### Shear modulus, density and bulk modulus computed for a set of crystals that contain vanadium

The table lists shear modulus, density and bulk modulus for 9 crystals that contain vanadium, calculated with MACE-MPA-0 in MACE. The mean atomic mass in the table comes from the formula of each crystal rather than from the calculations.

| crystal | structure | mean atomic mass (u) | shear modulus (GPa) | density (g/cm³) | bulk modulus (GPa) |
|---|---|---|---|---|---|
| TaVMo | P3m1 | 109.3 | 61.56 | 11.443 | 241.67 |
| Zr4HfVN6 | Pm | 56.5 | 120.40 | 8.060 | 233.76 |
| VMnAlC | P3m1 | 36.2 | 98.58 | 5.229 | 165.46 |
| V12GaSi3 | Fm-3 | 47.8 | 69.11 | 6.167 | 149.70 |
| TaVO4 | Pmn2_1 | 49.3 | 65.62 | 7.067 | 147.15 |
| Hf3V2Al3 | P6_3/mcm | 89.8 | 41.75 | 8.561 | 127.34 |
| VCdO3 | Cmcm | 42.3 | 11.13 | 4.117 | 85.06 |
| HfV3Se8 | P1 | 80.3 | 23.46 | 6.471 | 50.92 |
| VCrS4 | P222_1 | 38.5 | 9.31 | 2.660 | 18.16 |

On the whole, shear modulus and bulk modulus rise together in this table: where the shear modulus is higher, the bulk modulus is mostly higher too. The tendency does not hold for VMnAlC and TaVMo. Although the shear modulus of VMnAlC is higher (98.58 GPa compared with 61.56 GPa), its bulk modulus of 165.46 GPa is lower than the 241.67 GPa of TaVMo.